**Calculated minimum direct gaps of crystals that contain germanium**

This table gives the minimum direct gaps of 16 crystals that contain germanium. The figures were calculated, using HSE06 within PySCF. The crystal structures had been relaxed beforehand with a different method, r2SCAN. Unlike the other columns, the mean atomic mass is fixed by the formula and was not computed.

```
crystal,mean atomic mass (u),minimum direct gap (eV)
GeSe (rock salt),75.80,0.20
Ca3GeO (Pm-3m),41.77,0.61
ZnCu2GeSe4 (I-42m),72.62,0.50
Si3Ge (P3m1),39.22,1.39
GeO2 (rutile),34.88,3.30
BaGeO3 (cubic perovskite),51.59,0.52
SiGe (P-3m1),50.36,0.69
Si3Ge4Sn (Amm2),61.69,0.69
CdGeAs2 (I-42d),83.72,0.26
Ge3SnTe4 (C2/m),105.88,0.47
Ru4Si3Ge (R3),70.15,0.73
SiGe (Pmna),50.36,1.21
CdCu2GeTe4 (I-42m),102.82,0.34
SiGe (P-6m2),50.36,1.14
GePb3S4 (P4/mmm),102.81,0.69
Ge4Te2SeS (C2/m),82.09,0.39
```

As a general trend, a crystal with a higher mean atomic mass tends to have a smaller minimum direct gap. Compare Ge3SnTe4 with GeSe. The mean atomic mass is 105.88 u for Ge3SnTe4 and 75.80 u for GeSe, so Ge3SnTe4 has the higher mean atomic mass, but its minimum direct gap is larger: 0.47 eV against 0.20 eV. For the minimum direct gap, the extremes are GeO2 (3.30 eV) and GeSe (0.20 eV), the former being the largest and the latter the smallest. The mean minimum direct gap is 1.48 eV among the 3 crystals that contain oxygen and 0.67 eV among those that do not.